**Point defects in crystals that contain iron: calculated substitution energy, distance to the site's neighbours and maximum atomic spin moment**

Here we look at 11 point defects in crystals that contain iron. Their substitution energy, distance to the site's neighbours and maximum atomic spin moment, as listed below, are results of calculations with PBEsol, performed in VASP.

| crystal | crystal structure | defect | substitution energy (eV) | mean distance to neighbours (Å) | max. spin moment of an atom (μB) |
|---|---|---|---|---|---|
| Fe2As | P4/nmm | Ni-doped, cell of 24 atoms | -0.2 | 2.50 | 2.10 |
| YFe2Si2 | I4/mmm | In-doped, cell of 25 atoms | 2.9 | 2.50 | 0.68 |
| FeCo2Si | Heusler | Ni-doped, cell of 32 atoms | -0.1 | 2.45 | 2.76 |
| Al2Fe | I4/mmm | Sn-doped, cell of 27 atoms | 1.5 | 2.77 | 0.18 |
| Fe2B | I4/mcm | Mn-doped, cell of 24 atoms | 0.0 | 2.45 | 1.73 |
| Al2Fe3Si3 | P-1 | As-doped, cell of 32 atoms | 1.2 | 2.55 | 0.23 |
| TaFePb2O6 | Fm-3m | Ca-doped, cell of 40 atoms | -1.9 | 2.12 | 3.75 |
| Al2Fe6C | P4/mmm | Mo-doped, cell of 36 atoms | 1.0 | 2.01 | 2.12 |
| LiFeAs | P4/nmm | Ni-doped, cell of 24 atoms | 1.0 | 2.64 | 1.18 |
| AlFe3 | Fm-3m | Sn-doped, cell of 32 atoms | 1.0 | 2.53 | 2.38 |
| AlFeCo2 | Heusler | Ga-doped, cell of 32 atoms | -0.4 | 2.46 | 2.71 |

There is a general tendency for the maximum atomic spin moment to be smaller where the distance to the site's neighbours is larger. The tendency does not hold for every pair. Compare Sn-doped AlFe3 and Mn-doped Fe2B: Sn-doped AlFe3 has the larger distance to the site's neighbours (2.53 Å against 2.45 Å), while its maximum atomic spin moment is larger (2.38 μB against 1.73 μB). The distance to the site's neighbours ranges from 2.01 Å for Mo-doped Al2Fe6C to 2.77 Å for Sn-doped Al2Fe. Compare In-doped YFe2Si2 with Sn-doped AlFe3. With a distance to the site's neighbours of 2.50 Å and 2.53 Å respectively, they are very close in this respect, whereas the maximum atomic spin moment is 0.68 μB for In-doped YFe2Si2 and 2.38 μB for Sn-doped AlFe3. We treat only neutral defects, and we compute their energies for atoms exchanged with the pure elements.